**Computed formation energy and maximum atomic spin moment for crystals that contain germanium**

We calculated the formation energy and maximum atomic spin moment of 18 crystals that contain germanium with PBE, using VASP, and collect the results here.

| crystal | formation energy (eV/atom) | max. spin moment of an atom (μB) |
|---|---|---|
| YCr2Ge (Ama2) | −0.06 | 1.81 |
| YMnGe (Pnma) | −0.54 | 3.24 |
| NbV2Ge2 (P4/mbm) | −0.27 | 0.00 |
| CeCo2GeSn (I4mm) | −0.41 | 0.54 |
| Ti2Mn2Fe4Ge7 (I4/mmm) | −0.23 | 3.24 |
| Co6Ge4C (P6_3/mmc) | −0.16 | 0.00 |
| MnGa2Ge (P4_2/mnm) | −0.13 | 0.00 |
| Ta2Co3Ge (P6_3/mmc) | −0.34 | 0.00 |
| Fe2GeP (P-6m2) | −0.26 | 1.31 |
| Li2MnGe2 (Imma) | −0.10 | 3.23 |
| InFe2Co4Ge (P4/nmm) | −0.06 | 2.90 |
| MnGe (P2_13) | −0.13 | 2.17 |
| MnGeN2 (P3m1) | 0.08 | 2.38 |
| Lu2FeGe3 (P6_3/mmc) | −0.53 | 1.61 |
| Ba7Co4Ge9 (Fmm2) | −0.39 | 0.99 |
| Nb2VGe2 (P4/mbm) | −0.36 | 0.35 |
| TiGe3 (Pm-3n) | 0.02 | 0.22 |
| Hf8Ti2FeGe7 (P-31m) | −0.61 | 1.47 |

Knowing the maximum atomic spin moment of a crystal here tells you little about its formation energy.